We calculated the gap between filled and empty levels and defect formation energy of 10 sulfur vacancies with PBE. The calculations were run in VASP, and the results are collected in the table below.

```json
[
  {"crystal": "ZnCdSeS", "crystal structure": "P3m1", "defect": "S vacancy, cell of 35 atoms", "gap between filled and empty levels (eV)": 1.126, "defect formation energy (eV)": 2.681},
  {"crystal": "Ga2NiS4", "crystal structure": "–", "defect": "S vacancy (4-fold site), sheet, cell of 27 atoms", "gap between filled and empty levels (eV)": 0.000, "defect formation energy (eV)": 1.390},
  {"crystal": "NbTl3Se2S2", "crystal structure": "Fmm2", "defect": "S vacancy, cell of 31 atoms", "gap between filled and empty levels (eV)": 0.286, "defect formation energy (eV)": 3.627},
  {"crystal": "CdZnS2", "crystal structure": "P3m1", "defect": "S vacancy (next to 3 Cd and 1 Zn), cell of 35 atoms", "gap between filled and empty levels (eV)": 1.735, "defect formation energy (eV)": 1.900},
  {"crystal": "AgBiS2", "crystal structure": "R-3m", "defect": "S vacancy, cell of 27 atoms", "gap between filled and empty levels (eV)": 0.598, "defect formation energy (eV)": 1.402},
  {"crystal": "MgCdSeS", "crystal structure": "R3m", "defect": "S vacancy, cell of 27 atoms", "gap between filled and empty levels (eV)": 1.653, "defect formation energy (eV)": 2.996},
  {"crystal": "GeS", "crystal structure": "–", "defect": "S vacancy, sheet, cell of 31 atoms", "gap between filled and empty levels (eV)": 1.027, "defect formation energy (eV)": 1.567},
  {"crystal": "ZrSO", "crystal structure": "P4/nmm", "defect": "S vacancy, cell of 47 atoms", "gap between filled and empty levels (eV)": 0.000, "defect formation energy (eV)": 2.733},
  {"crystal": "Pb7SeS6", "crystal structure": "C2/m", "defect": "S vacancy (site 2 of 3), cell of 27 atoms", "gap between filled and empty levels (eV)": 0.355, "defect formation energy (eV)": 2.071},
  {"crystal": "Cd4Se3S", "crystal structure": "P-43m", "defect": "S vacancy, cell of 31 atoms", "gap between filled and empty levels (eV)": 1.081, "defect formation energy (eV)": 2.644}
]
```

Knowing the defect formation energy of a crystal here tells one little about its gap between filled and empty levels.